**Computed band gaps of crystals that contain lithium**

For 6 crystals that contain lithium, the band gaps listed in the table are results of calculations carried out with Quantum ESPRESSO 7.5 at the r2SCAN level. All crystals were first relaxed at the LDA level, and these structures were then used throughout. Only the mean atomic mass is independent of the calculations, being determined by the formula alone.

| crystal | band gap (eV) | mean atomic mass (u) |
|---|---|---|
| Li2ScTa (Pmm2) | 0.00 | 59.9 |
| KLi2BN2 (I4/mmm) | 4.12 | 15.3 |
| LiZnN (P-43m) | 1.33 | 28.8 |
| LiZnN (half-Heusler) | 1.21 | 28.8 |
| LiLaTi2O6 (Pmm2) | 2.62 | 33.8 |
| LiBO2 (P3m1) | 4.68 | 12.4 |

Taken together, the entries show the mean atomic mass falling as the band gap grows in most cases, so that a larger band gap mostly goes with a lower mean atomic mass. One departure from the trend concerns LiLaTi2O6 and LiZnN (half-Heusler). Although the band gap of LiLaTi2O6 is larger, at 2.62 eV compared with 1.21 eV, its mean atomic mass is higher, 33.8 u against 28.8 u.